**Point defects in crystals that contain silicon: maximum shift of a host atom, outward shift of the neighbours and defect formation energy**

The table below lists the maximum shift of a host atom, outward shift of the neighbours and defect formation energy of 11 point defects in crystals that contain silicon. I calculated all values with PET-OMat-S in UPET.

| crystal | crystal structure | defect | max. shift of a host atom (Å) | mean outward shift of neighbours (Å) | defect formation energy (eV) |
|---|---|---|---|---|---|
| HfSiO4 | I4_1/a | Si vacancy, cell of 23 atoms | 0.199 | 0.2 | 13.3 |
| Si5GeN8 | R-3m | N vacancy (next to 1 Ge and 3 Si), cell of 27 atoms | 0.144 | 0.0 | 3.5 |
| Si4GeSn3 | R3m | Si vacancy (site 3 of 4), cell of 31 atoms | 0.463 | −0.2 | 1.3 |
| Si6GeSn | P-42m | Ge vacancy, cell of 31 atoms | 0.542 | −0.3 | 2.6 |
| Si7Ge7Sn2 | C2 | Ge vacancy (site 1 of 4), cell of 31 atoms | 0.437 | −0.4 | 2.7 |
| Mg2SiSnN4 | I-4 | Si-on-Sn antisite, cell of 32 atoms | 0.284 | −0.3 | −2.8 |
| Si2GeC | P3m1 | Ge vacancy (site 2 of 3), cell of 35 atoms | 0.460 | −0.4 | −0.7 |
| Pd2Si | P-62m | Pd-on-Si antisite (site 2 of 2), cell of 27 atoms | 0.164 | 0.1 | 4.4 |
| Si10GeSn | Cm | Si vacancy (site 7 of 10), cell of 23 atoms | 2.375 | −0.6 | 1.8 |
| SiGeO4 | Pmmm | Ge-on-Si antisite (site 1 of 2), cell of 36 atoms | 0.085 | 0.1 | 2.8 |
| Si3Ge3N8 | Cc | Ge vacancy (site 1 of 3), cell of 27 atoms | 0.769 | 0.3 | 7.8 |

Crystals with a larger outward shift of the neighbours mostly have a higher defect formation energy as well. Not every pair fits. The defect formation energy of the Si vacancy in Si4GeSn3 is lower than that of the Ge vacancy in Si7Ge7Sn2 (1.3 eV against 2.7 eV), although the outward shift of the neighbours of the Si vacancy in Si4GeSn3 is larger (−0.2 Å against −0.4 Å). The defect formation energy ranges from −2.8 eV for the Si-on-Sn antisite in Mg2SiSnN4 up to 13.3 eV for the Si vacancy in HfSiO4. Averaged over the 5 crystals that contain tin, the defect formation energy is 1.1 eV, against 5.2 eV for the rest.